## Results for point defects in crystals that contain copper: gap between filled and empty levels and maximum atomic spin moment

The table lists gap between filled and empty levels and maximum atomic spin moment for 10 point defects in crystals that contain copper, calculated with PBEsol in GPAW 26.7.0. Structure relaxation precedes these calculations and uses r2SCAN.

| crystal | crystal structure | defect | gap between filled and empty levels (eV) | max. spin moment of an atom (μB) |
|---|---|---|---|---|
| Cu2ZnSnSe4 | I-4 | W-doped, cell of 40 atoms | 0.00 | 1.11 |
| CuSbS2 | Pnma | W-doped, cell of 32 atoms | 0.00 | 0.35 |
| CdCu2GeS4 | Pmn2_1 | Br-doped, cell of 32 atoms | 0.00 | 0.13 |
| CuInS2 | I-42d | Nb-doped, cell of 32 atoms | 0.00 | 1.14 |
| Cu3PSe4 | I-42m | Mo-doped, cell of 40 atoms | 0.00 | 0.60 |
| CuPN2 | I-42d | Pt-doped, cell of 32 atoms | 0.06 | 0.49 |
| GaCuSe2 | I-42d | V-doped, cell of 32 atoms | 0.07 | 1.84 |
| CdCuAgSiTe4 | I-4 | V-doped, cell of 40 atoms | 0.12 | 1.34 |
| MgCu2SiS4 | Pmn2_1 | Cl-doped, cell of 32 atoms | 0.37 | 0.23 |
| AlCuO2 | R-3m | Au-doped, cell of 28 atoms | 0.39 | 0.76 |

Knowing the gap between filled and empty levels of a crystal here says little about its maximum atomic spin moment.